Computed bulk modulus, maximum zone-centre phonon frequency without LO shift and Poisson's ratio for crystals that contain titanium

This table gives calculated bulk modulus, maximum zone-centre phonon frequency without LO shift and Poisson's ratio for 11 crystals that contain titanium. The calculations used SevenNet-0 and were run in SevenNet.

| crystal | bulk modulus (GPa) | max. phonon at Γ, no LO shift (cm⁻¹) | Poisson's ratio |
|---|---|---|---|
| Ti3VC4 (Pm-3m) | 315.5 | 605.66 | 0.295 |
| Ti4TaN5 (Immm) | 300.1 | 544.62 | 0.324 |
| Ti4NbN5 (Immm) | 289.8 | 546.66 | 0.316 |
| Ti2CrN3 (Immm) | 234.9 | 513.33 | 0.339 |
| TiNb2O6 (P-3m1) | 201.7 | 426.78 | 0.346 |
| HfTiMo2Si8 (P2) | 176.4 | 340.40 | 0.364 |
| SrTi2SnO6 (Fm-3m) | 167.6 | 788.63 | 0.275 |
| SrTi2PbO6 (Fm-3m) | 166.0 | 784.08 | 0.267 |
| HfTiW2Si4 (Pm) | 159.0 | 396.52 | 0.387 |
| TiCoNiSi6 (P3m1) | 156.3 | 419.01 | 0.385 |
| BaTiTe3 (P6_3/mmc) | 29.3 | 129.60 | 0.446 |

Crystals with a higher Poisson's ratio generally have a lower maximum zone-centre phonon frequency without LO shift. Against this tendency, the maximum zone-centre phonon frequency without LO shift of SrTi2SnO6 is higher than that of SrTi2PbO6, 788.63 cm⁻¹ as opposed to 784.08 cm⁻¹, even though SrTi2SnO6 has the higher Poisson's ratio of the two (0.275 as opposed to 0.267).

The 3 crystals that contain oxygen have a mean maximum zone-centre phonon frequency without LO shift of 666.50 cm⁻¹, compared with 436.97 cm⁻¹ for the rest. Of the crystals listed, SrTi2SnO6 has the highest maximum zone-centre phonon frequency without LO shift, at 788.63 cm⁻¹, and BaTiTe3 has the lowest, at 129.60 cm⁻¹.